Computed linear thermal expansion coefficient at 300 K, band gap and Young's modulus for crystals of space group R-3m

Calculations with PBEsol in Quantum ESPRESSO 7.5 yield the linear thermal expansion coefficient at 300 K, band gap and Young's modulus of the 17 crystals of space group R-3m in the table.

| crystal | linear thermal expansion at 300 K (×10⁻⁶/K) | band gap (eV) | Young's modulus (GPa) |
|---|---|---|---|
| Ba2PI | 17 | 1.130 | 39.2 |
| KLaTe2 | 18 | 1.482 | 39.2 |
| Ca2N | 11 | 0.000 | 41.7 |
| Ba2PCl | 20 | 1.046 | 43.6 |
| RbYTe2 | 17 | 1.134 | 44.6 |
| LiYTe2 | 21 | 0.701 | 55.6 |
| YTlSe2 | 17 | 0.942 | 65.9 |
| Al2SbP | 14 | 0.000 | 72.5 |
| Sr2BrN | 16 | 1.850 | 75.3 |
| Y2HfB6 | 6 | 0.000 | 435.4 |
| TaMo2B6 | 6 | 0.000 | 452.9 |
| Sc2ZrB6 | 5 | 0.000 | 495.1 |
| Zr2TaB6 | 5 | 0.000 | 544.5 |
| TaV2B6 | 6 | 0.000 | 557.0 |
| ZrHf2B6 | 5 | 0.000 | 565.2 |
| Ti2MoB6 | 5 | 0.000 | 582.4 |
| HfTi2B6 | 5 | 0.000 | 585.5 |

On the whole, the Young's modulus falls as the linear thermal expansion coefficient at 300 K rises, though not in every case. A counterexample is LiYTe2, whose linear thermal expansion coefficient at 300 K of 21 ×10⁻⁶/K is larger than the 17 ×10⁻⁶/K of Ba2PI, while its Young's modulus, 55.6 GPa, is higher than the 39.2 GPa found for Ba2PI. The 8 crystals that contain boron have a mean Young's modulus of 527.2 GPa, the others one of 53.1 GPa.

PBEsol usually gives band gaps smaller than those measured.